The table holds calculated densities of states near the Fermi level. It covers 8 crystals of two elements. The calculations used r2SCAN in the unnamed code. Before these calculations, the structures were relaxed with PBEsol. Mean atomic mass comes from the chemical formula alone, not from the calculations.

| crystal | structure | mean atomic mass (u) | DOS within 0.2 eV of the Fermi level (states/eV per atom) |
|---|---|---|---|
| InAg4 | P-6m2 | 109.3 | 0.24 |
| VO2 | P4_2/mnm | 27.6 | 0.43 |
| NiPd | P4/mmm | 82.6 | 1.26 |
| Au2Br3 | R-3c | 126.7 | 0.81 |
| YNi | Pnma | 73.8 | 0.68 |
| FeNi | C2 | 57.3 | 0.49 |
| CaAu5 | F-43m | 170.8 | 0.30 |
| Pt4Os | R-3m | 194.1 | 1.14 |

NiPd has the highest density of states near the Fermi level in the table, 1.26 states/eV per atom. InAg4 has the lowest density of states near the Fermi level, 0.24 states/eV per atom. The density of states near the Fermi level does not predict the mean atomic mass here. No clear tendency is visible.